### Calculated shear modulus, mean nearest-neighbour distance and bulk modulus for crystals of space group Cm that contain oxygen

Here are calculated values for 9 crystals of space group Cm that contain oxygen, covering shear modulus, mean nearest-neighbour distance and bulk modulus, obtained with PET-MAD-S 1.6 using UPET.

```json
[
  {"crystal": "TaNbO3", "shear modulus (GPa)": 104, "mean nearest-neighbour distance (Å)": 2.082, "bulk modulus (GPa)": 189.5},
  {"crystal": "HfMoO5", "shear modulus (GPa)": 39, "mean nearest-neighbour distance (Å)": 1.838, "bulk modulus (GPa)": 110.4},
  {"crystal": "Ti2WMoO8", "shear modulus (GPa)": 67, "mean nearest-neighbour distance (Å)": 1.859, "bulk modulus (GPa)": 169.8},
  {"crystal": "MgZnO2", "shear modulus (GPa)": 45, "mean nearest-neighbour distance (Å)": 1.964, "bulk modulus (GPa)": 131.9},
  {"crystal": "Ti2RuWO8", "shear modulus (GPa)": 64, "mean nearest-neighbour distance (Å)": 1.878, "bulk modulus (GPa)": 164.6},
  {"crystal": "Al2WSnO8", "shear modulus (GPa)": 71, "mean nearest-neighbour distance (Å)": 1.835, "bulk modulus (GPa)": 172.8},
  {"crystal": "TaWO3", "shear modulus (GPa)": 113, "mean nearest-neighbour distance (Å)": 2.074, "bulk modulus (GPa)": 220.8},
  {"crystal": "TaNbW2S5O3", "shear modulus (GPa)": 70, "mean nearest-neighbour distance (Å)": 2.166, "bulk modulus (GPa)": 166.3},
  {"crystal": "Ta2NbWO6", "shear modulus (GPa)": 108, "mean nearest-neighbour distance (Å)": 2.074, "bulk modulus (GPa)": 208.5}
]
```

TaWO3 has the highest shear modulus in the table at 113 GPa, while HfMoO5 has the lowest at 39 GPa. As a rough rule in this table, the shear modulus is higher for crystals whose bulk modulus is higher, although not every pair follows it. The trend breaks for Ti2WMoO8 relative to TaNbW2S5O3, where a higher bulk modulus (169.8 GPa rather than 166.3 GPa) comes with a shear modulus that is lower, namely 67 GPa rather than 70 GPa.